For 8 crystals with the rock-salt structure, density, lattice parameter a and minimum direct gap were calculated with LAK, using VASP. The results are tabulated below. Unlike the other columns, mean atomic mass is fixed by the formula.

| crystal | density (g/cm³) | a (Å) | minimum direct gap (eV) | mean atomic mass (u) |
|---|---|---|---|---|
| RbCl | 2.843 | 6.5570 | 5.465 | 60 |
| KI | 3.140 | 7.0549 | 4.515 | 83 |
| RbBr | 3.377 | 6.8775 | 4.808 | 83 |
| RbI | 3.531 | 7.3650 | 4.311 | 106 |
| NaI | 3.661 | 6.4789 | 4.537 | 75 |
| MgSe | 4.132 | 5.4962 | 3.899 | 52 |
| SrSe | 4.376 | 6.3227 | 3.429 | 83 |
| BaO | 5.794 | 5.6016 | 2.510 | 77 |

As a rule, the density is lower in crystals whose minimum direct gap is larger. The tendency does not hold for RbBr and KI. Despite a larger minimum direct gap (4.808 eV against 4.515 eV), RbBr has a higher density, 3.377 g/cm³ against 3.140 g/cm³. Minimum direct gap is largest for RbCl, at 5.465 eV, and smallest for BaO, at 2.510 eV. Down the group, minimum direct gap falls at each step: NaI 4.537 eV, KI 4.515 eV, RbI 4.311 eV.